Calculated Fermi velocity and lattice parameter a for crystals with the rock-salt structure

Below are 11 crystals with the rock-salt structure. Their Fermi velocity and lattice parameter a come from PBEsol calculations carried out in ABINIT.

```
crystal  mean Fermi velocity (×10⁵ m/s)  a (Å)
SnSb                             13.586   6.09
InTe                             10.240   6.16
LaSe                              6.718   6.02
AlP                               6.637   5.04
LaTe                              6.366   6.39
CdTe                              5.903   6.00
MnN                               5.205   4.05
TiSi                              3.515   5.04
FeO                               3.259   4.24
NiCl                              3.228   4.86
AgF                               2.142   4.89
```

The largest lattice parameter a belongs to LaTe, at 6.39 Å. The smallest belongs to MnN, at 4.05 Å. Comparing any two crystals, the one with the larger lattice parameter a usually has the higher Fermi velocity too. AgF and MnN go against this tendency: AgF has the larger lattice parameter a (4.89 Å against 4.05 Å), yet its Fermi velocity, 2.142 ×10⁵ m/s, is lower than that of MnN, 5.205 ×10⁵ m/s.